### Minimum optical phonon frequency and band gap across crystals that contain sulfur

Computed with vdW-DF-C09 (SIESTA 5.4.2): minimum optical phonon frequency and band gap for 15 crystals that contain sulfur. The mean atomic mass column is taken from the formula, not calculated.

| crystal | structure | mean atomic mass (u) | min. optical phonon at Γ (cm⁻¹) | band gap (eV) |
|---|---|---|---|---|
| Al3S4 | Fd-3m | 30 | 126.2 | 0.00 |
| VS2 | CdI2 type | 38 | 253.4 | 0.00 |
| TiS | NiAs type | 40 | 249.5 | 0.00 |
| Li2ZnSnS4 | I-42m | 41 | 90.3 | 1.66 |
| ZnS | P6_3mc | 49 | 68.9 | 2.28 |
| MgZn2SeS2 | P3m1 | 50 | 61.7 | 1.75 |
| NbS2 | CdI2 type | 52 | 228.3 | 0.00 |
| Ga2Cu2SeS3 | C2 | 55 | 61.1 | 0.75 |
| WMo3S8 | Pmm2 | 61 | 37.8 | 0.72 |
| TaSO | Cmmm | 76 | 93.1 | 0.00 |
| TaS2 | P6_3/mmc | 82 | 24.3 | 0.00 |
| HfPtS4 | P2/m | 84 | -86.5 | 0.55 |
| Sn2Se3S | Fmm2 | 84 | -52.8 | 0.00 |
| Ag2PbS2 | P-3m1 | 97 | 60.6 | 0.30 |
| Pb2Se3S | Fmm2 | 114 | -38.4 | 0.00 |

VS2 tops the table in minimum optical phonon frequency with 253.4 cm⁻¹, while HfPtS4 sits at the bottom with -86.5 cm⁻¹. Crystals with a higher mean atomic mass mostly have a lower minimum optical phonon frequency. NbS2 and Li2ZnSnS4 go against this: NbS2 has the higher mean atomic mass (52 u vs 41 u), yet its minimum optical phonon frequency is higher (228.3 cm⁻¹ vs 90.3 cm⁻¹). Mean minimum optical phonon frequency: 7.9 cm⁻¹ for the 4 crystals that contain selenium, 104.2 cm⁻¹ for the others.

The negative values here mark imaginary phonon frequencies, and those mean the structure isn't stable in this form.